Ionisation energy, surface energy, mean nearest-neighbour distance and minimum direct gap computed for a set of films that contain nitrogen

Below are the calculated ionisation energy, surface energy, mean nearest-neighbour distance and minimum direct gap of 6 films that contain nitrogen. The calculations used PW91 as implemented in SIESTA 5.4.2.

\begin{tabular}{lrrrrrr}
\hline
crystal & crystal structure & film & ionisation energy (eV) & surface energy (J/m²) & mean nearest-neighbour distance (Å) & minimum direct gap (eV) \\
\hline
In2PN(11-20) & P3m1 & 5.8 Å & 5.15 & 0.6 & 2.2583 & 0.66 \\
LaCuNCl(11-20) & R3m & 8.0 Å & 3.44 & 0.6 & 2.0220 & 2.04 \\
Al2PN(11-20) & R3m & 3.4 Å & 5.77 & 0.5 & 1.9502 & 2.77 \\
LaVN2F2(110) & Imma & 5.3 Å & 5.24 & 0.6 & 1.8892 & 1.65 \\
Li2SnN2(10-11) & P-3m1 & 7.6 Å & 3.77 & 0.8 & 2.1457 & 1.24 \\
Li2HfN2(10-11) & P-3m1 & 5.0 Å & 2.54 & 1.4 & 2.0687 & 2.07 \\
\hline
\end{tabular}

Among these crystals, Li2HfN2(10-11) has the highest surface energy, 1.4 J/m², and Al2PN(11-20) has the lowest, 0.5 J/m². As a rule, though not without exceptions, the ionisation energy is lower for crystals whose surface energy is higher. The comparison of Li2SnN2(10-11) with LaCuNCl(11-20) runs against the tendency: the surface energy of Li2SnN2(10-11) is higher (0.8 J/m² against 0.6 J/m²), whereas its ionisation energy is higher (3.77 eV against 3.44 eV).